Calculations with HISS in the unnamed code gave the distance to the site's neighbours and change in volume per atom of 14 point defects in crystals that contain selenium. The table shows the results.

\begin{tabular}{lrrrr}
\hline
crystal & crystal structure & defect & mean distance to neighbours (Å) & change in volume (\%) \\
\hline
Ag2HgSiSe2S2 & C2 & O-doped, cell of 32 atoms & 1.575 & -1.8 \\
Bi2SeO2 & I4/mmm & Sb-doped, cell of 45 atoms & 2.076 & 1.0 \\
PbSe2 & I4/mcm & S-doped, cell of 24 atoms & 2.214 & -0.8 \\
Cu3AsSe4 & I-42m & Mo-doped, cell of 32 atoms & 2.347 & 0.3 \\
CdSe & wurtzite & Zn-doped, cell of 36 atoms & 2.485 & -1.2 \\
GaCuSe2 & I-42d & Cr-doped, cell of 32 atoms & 2.557 & 1.4 \\
MgMnCr4Se8 & F-43m & Ti-doped, cell of 28 atoms & 2.612 & 0.9 \\
InAgSe2 & I-42d & As-doped, cell of 40 atoms & 2.618 & 0.0 \\
Cu2ZnSnSe4 & I-42m & Pb-doped, cell of 40 atoms & 2.621 & 0.4 \\
Ti5Se4 & I4/m & Te-doped, cell of 27 atoms & 2.740 & 1.5 \\
InCuSe2 & I-42d & 10\% Sb & 2.752 & 1.0 \\
Sc2Se3 & R-3 & Sn-doped, cell of 40 atoms & 2.797 & 0.7 \\
CuAgHgSiSe4 & I-4 & Bi-doped, cell of 32 atoms & 2.832 & 2.1 \\
MgSe & R3m & I-doped, cell of 24 atoms & 3.053 & 2.8 \\
\hline
\end{tabular}

In most cases, a larger change in volume per atom comes with a larger distance to the site's neighbours. Sb-doped Bi2SeO2 and As-doped InAgSe2 go against this trend. Sb-doped Bi2SeO2 has the larger change in volume per atom of the two, 1.0 % against 0.0 %. Yet its distance to the site's neighbours is smaller: 2.076 Å against 2.618 Å. Cr-doped GaCuSe2 and Sn-doped Sc2Se3 are another exception. Cr-doped GaCuSe2 has the larger change in volume per atom, with 1.4 % against 0.7 %. Yet its distance to the site's neighbours is smaller than that of Sn-doped Sc2Se3, with 2.557 Å against 2.797 Å. The smallest distance to the site's neighbours belongs to O-doped Ag2HgSiSe2S2 (1.575 Å). The largest belongs to I-doped MgSe (3.053 Å).